## Calculated Debye temperature and estimated Vickers hardness for crystals that contain nitrogen

Below you'll find Debye temperature and estimated Vickers hardness for 9 crystals that contain nitrogen. These are calculated values. I used MACE 0.3.16 with MACE-MPA-0+D3(BJ).

```json
[
  {"crystal": "SiC5N8", "structure": "R-3m", "elastic Debye temperature (K)": 1141.96, "estimated Vickers hardness (GPa)": 22.6},
  {"crystal": "Al2B3PN4", "structure": "Imm2", "elastic Debye temperature (K)": 955.95, "estimated Vickers hardness (GPa)": 17.6},
  {"crystal": "Si3Ge3N8", "structure": "R3", "elastic Debye temperature (K)": 763.74, "estimated Vickers hardness (GPa)": 18.0},
  {"crystal": "Al2GaInN4", "structure": "P-4m2", "elastic Debye temperature (K)": 610.50, "estimated Vickers hardness (GPa)": 13.7},
  {"crystal": "AlGa3In2N6", "structure": "Cm", "elastic Debye temperature (K)": 524.52, "estimated Vickers hardness (GPa)": 12.4},
  {"crystal": "SiGe3Sn2N8", "structure": "C2", "elastic Debye temperature (K)": 510.10, "estimated Vickers hardness (GPa)": 10.8},
  {"crystal": "AlGaIn3N5", "structure": "R3m", "elastic Debye temperature (K)": 405.21, "estimated Vickers hardness (GPa)": 7.9},
  {"crystal": "AlIn7N8", "structure": "Cm", "elastic Debye temperature (K)": 396.70, "estimated Vickers hardness (GPa)": 8.5},
  {"crystal": "In4PN3", "structure": "P-43m", "elastic Debye temperature (K)": 309.64, "estimated Vickers hardness (GPa)": 5.5}
]
```

If you sort by Debye temperature, the estimated Vickers hardness mostly rises along with it. A higher Debye temperature tends to mean a higher estimated Vickers hardness. Al2B3PN4 and Si3Ge3N8 go against this. Al2B3PN4 has the higher Debye temperature of the two (955.95 K against 763.74 K), but its estimated Vickers hardness is lower: 17.6 GPa against 18.0 GPa. I split the table. The 5 crystals that contain indium average 9.6 GPa in estimated Vickers hardness. The remaining ones average 17.2 GPa. The highest estimated Vickers hardness in the table belongs to SiC5N8 (22.6 GPa). The lowest belongs to In4PN3 (5.5 GPa).